Computed Drude plasma energy, product of resistivity and mean free path and mean nearest-neighbour distance for a set of crystals that contain titanium

Calculations with PBEsol in the unnamed code provided the Drude plasma energy, product of resistivity and mean free path and mean nearest-neighbour distance of 13 crystals that contain titanium, which are presented in the following table. It should be added that the mean atomic mass follows from the formula alone and is not an outcome of the calculations.

```
crystal  structure  Drude plasma energy (eV)  resistivity × mean free path (×10⁻¹⁶ Ω m²)  mean atomic mass (u)  mean nearest-neighbour distance (Å)
Zr2TiN3     I4/mmm                     7.237                                        7.45                  45.4                                2.171
TiW          Fd-3m                     7.208                                        4.46                 115.9                                2.731
TiCuAg2       P3m1                     4.910                                       11.86                  81.8                                2.706
TiCu3        Fm-3m                     4.308                                       10.13                  59.6                                2.527
TiNi        P4/nmm                     3.950                                        9.20                  53.3                                2.473
TiMoSi        P3m1                     3.827                                       14.46                  57.3                                2.533
ZrTiGe      P4/nmm                     3.632                                       15.35                  70.6                                2.624
ZrTiC          R3m                     3.557                                       14.93                  50.4                                2.167
HfTi2C3       Immm                     3.434                                       26.34                  51.7                                2.173
Ti3SiN2       Amm2                     2.972                                       14.64                  33.3                                2.082
Ti3InC       Pm-3m                     2.832                                       16.09                  54.1                                2.273
TiO          P-62m                     2.053                                       47.05                  31.9                                1.998
TiGe      P6_3/mmc                     1.925                                       51.43                  60.2                                2.500
```

The Drude plasma energy ranges from 1.925 eV for TiGe to 7.237 eV for Zr2TiN3. In the majority of cases, the crystals of larger product of resistivity and mean free path are those of lower Drude plasma energy. An exception is TiCuAg2. Its product of resistivity and mean free path (11.86 ×10⁻¹⁶ Ω m²) is larger than that of TiNi (9.20 ×10⁻¹⁶ Ω m²), yet its Drude plasma energy, 4.910 eV, is higher than the 3.950 eV of TiNi.